The table below lists the density, effective electron mass and mean nearest-neighbour distance of 10 crystals that contain scandium, all calculated with PBE in Quantum ESPRESSO.

\begin{tabular}{lrrr}
\hline
crystal & density (g/cm³) & electron mass (mₑ) & mean nearest-neighbour distance (Å) \\
\hline
ScBN2 (R3m) & 3.4 & 1.4 & 1.71 \\
ScInCu2O4 (P-3m1) & 5.4 & 0.5 & 1.92 \\
ScGaInN3 (I4mm) & 6.5 & 0.1 & 2.13 \\
ScIn3O6 (P-3m1) & 6.0 & 0.2 & 2.14 \\
Sc3AlInN5 (Cm) & 5.1 & 0.6 & 2.15 \\
Sc4InN5 (I4/m) & 5.1 & 0.6 & 2.21 \\
Y2Sc3InN6 (Cm) & 5.5 & 0.3 & 2.30 \\
Sc3BePS4 (P-43m) & 2.8 & 1.3 & 2.30 \\
Y6ScInN8 (P2/m) & 5.9 & 0.2 & 2.40 \\
ScAlAs2 (P-4m2) & 3.5 & 0.5 & 2.54 \\
\hline
\end{tabular}

If the crystals are compared in pairs, the one with the higher density mostly has the smaller effective electron mass. Sc3AlInN5 and ScAlAs2 go against this trend. Sc3AlInN5 has the higher density of the two (5.1 g/cm³ against 3.5 g/cm³), yet its effective electron mass, 0.6 mₑ, is larger than that of ScAlAs2, 0.5 mₑ. The effective electron mass ranges from 0.1 mₑ for ScGaInN3 to 1.4 mₑ for ScBN2. The mean effective electron mass is 0.4 mₑ for the 7 crystals that contain indium and 1.1 mₑ for all other crystals in the table.